The table below collects the mean nearest-neighbour distance and formation energy for 8 crystals of space group P3m1, computed with PBEsol in VASP. Unlike the other columns, the mean atomic mass follows from the formula alone.

```json
[
  {"crystal": "Al2Co2Cu", "mean nearest-neighbour distance (Å)": 2.355, "formation energy (eV/atom)": -0.18, "mean atomic mass (u)": 47},
  {"crystal": "Ti3Ta2", "mean nearest-neighbour distance (Å)": 2.862, "formation energy (eV/atom)": 0.13, "mean atomic mass (u)": 101},
  {"crystal": "NiCuRu", "mean nearest-neighbour distance (Å)": 2.503, "formation energy (eV/atom)": 0.17, "mean atomic mass (u)": 74},
  {"crystal": "AlIn2Bi3", "mean nearest-neighbour distance (Å)": 2.826, "formation energy (eV/atom)": 0.08, "mean atomic mass (u)": 147},
  {"crystal": "TiGeSnC", "mean nearest-neighbour distance (Å)": 2.181, "formation energy (eV/atom)": 0.48, "mean atomic mass (u)": 63},
  {"crystal": "MgZnSbI", "mean nearest-neighbour distance (Å)": 2.678, "formation energy (eV/atom)": -0.25, "mean atomic mass (u)": 85},
  {"crystal": "Mg2Cd4Te3S3", "mean nearest-neighbour distance (Å)": 2.592, "formation energy (eV/atom)": -0.67, "mean atomic mass (u)": 81},
  {"crystal": "In4B2Sb3P3", "mean nearest-neighbour distance (Å)": 2.390, "formation energy (eV/atom)": 0.13, "mean atomic mass (u)": 78}
]
```

Nothing in the table has a mean nearest-neighbour distance above that of Ti3Ta2, 2.862 Å, or below that of TiGeSnC, 2.181 Å. Most of the time, the crystal with the larger mean nearest-neighbour distance is also the one with the higher mean atomic mass. Take Al2Co2Cu and TiGeSnC, though. The mean nearest-neighbour distance of Al2Co2Cu is larger, 2.355 Å to 2.181 Å, but its mean atomic mass, at 47 u, is lower than the 63 u of TiGeSnC.